# Crystals that contain selenium: formation energy, band gap on the k-point mesh and volume per atom

Here we look at 9 crystals that contain selenium. Their formation energy, band gap on the k-point mesh and volume per atom were calculated with PBE+U in VASP and are given in the table. A gap below 0.1 eV counts as zero.

```json
[
  {"crystal": "BaGd2Se4", "structure": "Pnma", "formation energy (eV/atom)": -2.240, "gap on the k-point mesh (eV)": 1.41, "volume per atom (Å³)": 30.12},
  {"crystal": "Gd4Se3N2", "structure": "Pnnm", "formation energy (eV/atom)": -1.979, "gap on the k-point mesh (eV)": 1.03, "volume per atom (Å³)": 23.38},
  {"crystal": "Mn2Se3O9", "structure": "P6_3/m", "formation energy (eV/atom)": -1.484, "gap on the k-point mesh (eV)": 0.00, "volume per atom (Å³)": 16.15},
  {"crystal": "EuZnSe2", "structure": "Pnma", "formation energy (eV/atom)": -1.521, "gap on the k-point mesh (eV)": 1.33, "volume per atom (Å³)": 26.34},
  {"crystal": "CsGdHgSe3", "structure": "Cmcm", "formation energy (eV/atom)": -1.465, "gap on the k-point mesh (eV)": 1.33, "volume per atom (Å³)": 33.39},
  {"crystal": "GdErSe3", "structure": "Pnma", "formation energy (eV/atom)": -2.116, "gap on the k-point mesh (eV)": 0.38, "volume per atom (Å³)": 25.00},
  {"crystal": "MnSeO4", "structure": "Pnma", "formation energy (eV/atom)": -1.525, "gap on the k-point mesh (eV)": 1.89, "volume per atom (Å³)": 14.25},
  {"crystal": "Sr2CoSe3O9", "structure": "P-1", "formation energy (eV/atom)": -1.998, "gap on the k-point mesh (eV)": 3.09, "volume per atom (Å³)": 15.89},
  {"crystal": "Rb2MnSe2O6", "structure": "R-3m", "formation energy (eV/atom)": -1.761, "gap on the k-point mesh (eV)": 3.76, "volume per atom (Å³)": 17.36}
]
```

CsGdHgSe3 has the highest formation energy here, -1.465 eV/atom, while BaGd2Se4 has the lowest formation energy, -2.240 eV/atom. Sorting by formation energy leaves the band gap on the k-point mesh without a clear pattern. Taking only the 3 crystals that contain manganese, we get a mean formation energy of -1.590 eV/atom. The other crystals give -1.887 eV/atom.

A calculation of this type does not establish that a crystal can be made, and some of the crystals considered here exist only on paper.